This table gives band gap and effective electron mass for 16 crystals of three elements. None of these values are measured. They come from vdW-DF-cx calculations carried out in SIESTA. All structures used here were first relaxed with rev-vdW-DF2.

```
crystal            band gap (eV)  electron mass (mₑ)
Al2PN (P-6m2)                0.4                0.15
In2BrCl (Amm2)               1.1                0.24
Sc2Ge2Se5 (P-3m1)            0.9                0.26
GeSnS2 (Pma2)                0.6                0.32
B8SbN7 (Fmm2)                0.8                0.36
Sc2Ge2S5 (P-3m1)             0.9                0.38
B8AsN7 (Fmm2)                1.8                0.41
B8PN7 (Fmm2)                 2.1                0.42
Sc2Ge2Te5 (P-3m1)            0.6                0.50
W2TeSe3 (C2/m)               0.8                0.52
Y2Ge2Te5 (P-3m1)             0.9                0.61
Sc4GeTe7 (P-3m1)             0.4                0.63
Zr2SeS3 (P3m1)               0.5                0.65
Mo4Te7S (Cm)                 0.5                0.65
AlTlBr4 (C2/m)               2.5                0.79
FeSbO3 (P4mm)                0.6                2.95
```

The band gap and the effective electron mass do not appear to be related in any clear way for these crystals. For B8PN7 0.42 mₑ, B8AsN7 0.41 mₑ, B8SbN7 0.36 mₑ, where one element moves down its group and the rest is unchanged, the effective electron mass decreases with each step. FeSbO3 has the largest effective electron mass in the table (2.95 mₑ), and Al2PN the smallest (0.15 mₑ).